Formation energy and mean nearest-neighbour distance of crystals that contain sulfur

In this exercise we look at 10 crystals that contain sulfur. Their formation energy and mean nearest-neighbour distance were calculated with PBE+D3(BJ), using CP2K, and are listed in the table.

| crystal | formation energy (eV/atom) | mean nearest-neighbour distance (Å) |
|---|---|---|
| GaInS2 (R3m) | -0.68 | 2.445 |
| NaS (zinc blende) | -0.13 | 2.701 |
| Sb4Te4SeS (Pm) | -0.16 | 2.923 |
| SnS2 (P6_3mc) | -0.49 | 2.603 |
| GaIn3S4 (Pm) | -0.64 | 2.464 |
| GaInS3 (R-3) | -0.68 | 2.446 |
| Cd6Te4SeS (P3) | -0.52 | 2.682 |
| NaLaSO (P4/nmm) | -2.39 | 2.551 |
| ZnS (NiAs type) | -0.63 | 2.534 |
| GaS (R3m) | -0.77 | 2.343 |

Looking at the mean nearest-neighbour distance column, the largest value belongs to Sb4Te4SeS (2.923 Å) and the smallest to GaS (2.343 Å). A higher formation energy mostly goes with a larger mean nearest-neighbour distance in this table. Against this tendency, GaInS2 has a higher formation energy than NaLaSO (-0.68 eV/atom against -2.39 eV/atom) and still a smaller mean nearest-neighbour distance (2.445 Å against 2.551 Å).

Not all of these crystals are necessarily possible to make, and some exist only on paper. Calculations like these cannot settle that question.